Calculations with PET-OMat-S, carried out in UPET, gave the mean nearest-neighbour distance, elastic constant C33 and formation energy of 20 crystals that contain molybdenum shown in the table.

| crystal | mean nearest-neighbour distance (Å) | C33 (GPa) | formation energy (eV/atom) |
|---|---|---|---|
| TiAl4Ag2Mo (P4/mmm) | 2.73 | 136 | -0.009 |
| Al6CuIrMo (I4mm) | 2.54 | 146 | -0.173 |
| TiAl5WMo (P4/mmm) | 2.72 | 214 | -0.170 |
| Pd2RuMo3Si3 (P3m1) | 2.50 | 225 | 0.057 |
| WMoN2 (I4mm) | 2.09 | 235 | -0.231 |
| TiMoSi (P-62m) | 2.56 | 244 | -0.600 |
| TiNb2Mo3 (P4/mmm) | 2.78 | 277 | -0.070 |
| Hf3Ga3Mo2 (P6_3/mcm) | 2.71 | 279 | -0.393 |
| Ta3Ga2Mo3C4 (P3m1) | 2.26 | 319 | -0.393 |
| HfMo2Si2 (I4/mmm) | 2.51 | 325 | -0.318 |
| TiRu2Mo (P4/mmm) | 2.65 | 337 | -0.272 |
| MoSi2 (P6_222) | 2.56 | 371 | -0.449 |
| MoSiC2 (P6_3mc) | 1.93 | 415 | 0.261 |
| TaWMoP3 (R3) | 2.48 | 449 | -0.647 |
| ZrHf2MoN4 (P3m1) | 2.25 | 481 | -1.155 |
| AlMo2N3 (R32) | 2.09 | 547 | -0.505 |
| Hf2TiMoN4 (I4/mmm) | 2.18 | 583 | -1.399 |
| TaMoN2 (P4/mmm) | 2.19 | 615 | -0.552 |
| AlMoN2 (P6_3/mmc) | 2.10 | 766 | -0.554 |
| NbMoN2 (P6_3/mmc) | 2.21 | 768 | -0.792 |

In most cases, a higher elastic constant C33 was accompanied by a lower formation energy. An exception was MoSiC2, whose elastic constant C33 of 415 GPa exceeded the 244 GPa of TiMoSi, while its formation energy of 0.261 eV/atom was higher than the -0.600 eV/atom of TiMoSi. The mean formation energy was -0.816 eV/atom among the 4 crystals that contain hafnium and -0.319 eV/atom among those that did not.